## The surface energy and mean nearest-neighbour distance of films with (11-20) faces that contain oxygen from calculations

We use the chgnet package with CHGNet 0.3.0 to calculate the surface energy and mean nearest-neighbour distance of 13 films with (11-20) faces that contain oxygen. The table shows the results.

| crystal | crystal structure | film | surface energy (J/m²) | mean nearest-neighbour distance (Å) |
|---|---|---|---|---|
| RbLaO2(11-20) | R-3m | 7.5 Å | 0.513 | 2.4156 |
| NaTaO3(11-20) | R3c | 5.5 Å | 0.668 | 1.9968 |
| LuYO3(11-20) | P3m1 | 3.6 Å | 1.032 | 2.1019 |
| NaAlO2(11-20) | R-3m | 8.6 Å | 0.947 | 1.9780 |
| MgZnO2(11-20) | P3m1 | 8.2 Å | 1.000 | 1.9534 |
| Y2ZnNiO6(11-20) | R-3 | 10.9 Å | 0.650 | 1.9805 |
| Al2CO(11-20) | P-6m2 | 5.1 Å | 0.884 | 1.9387 |
| HfAl2PbO6(11-20) | P-3m1 | 7.0 Å | 0.355 | 1.9066 |
| Al2O3(11-20) | R-3 | 7.2 Å | 1.335 | 1.8116 |
| InCuO2(11-20) | R-3m | 8.4 Å | 0.505 | 1.9075 |
| PbSb2O6(11-20) | P-31m | 10.8 Å | 0.736 | 2.0350 |
| La2ZnNiO6(11-20) | R-3 | 11.0 Å | 0.671 | 2.0077 |
| LiAlO2(11-20) | R-3m | 5.6 Å | 1.415 | 1.8626 |

The mean nearest-neighbour distance ranges from 1.8116 Å for Al2O3(11-20) up to 2.4156 Å for RbLaO2(11-20). We find no clear connection between the mean nearest-neighbour distance and the surface energy of these crystals.